### Young's modulus and density of crystals that contain magnesium

Calculations with PET-OMat-S, carried out in UPET, yielded the Young's modulus and density of the 8 crystals that contain magnesium shown in the table.

```
crystal           structure  Young's modulus (GPa)  density (g/cm³)
MgAg2           cubic Laves                     48              6.7
Mg2Hg2GePb3As8           C2                     47              6.1
MgZn3O4               Pm-3m                    185              5.9
RbNdMgHg              F-43m                     25              5.6
MgCu3HgS5               R3m                     42              4.7
Mg6TeSe4S              P3m1                     41              3.1
Y2MgSiS6              P-6m2                     35              3.0
Mg3CdS4               P-43m                     50              2.7
```

The density ranges from 2.7 g/cm³ for Mg3CdS4 to 6.7 g/cm³ for MgAg2. Within this set, the Young's modulus gives no clear indication of the density. Averaged over the 4 crystals that contain sulfur, the density is 3.4 g/cm³, compared with 6.1 g/cm³ for the rest of the table.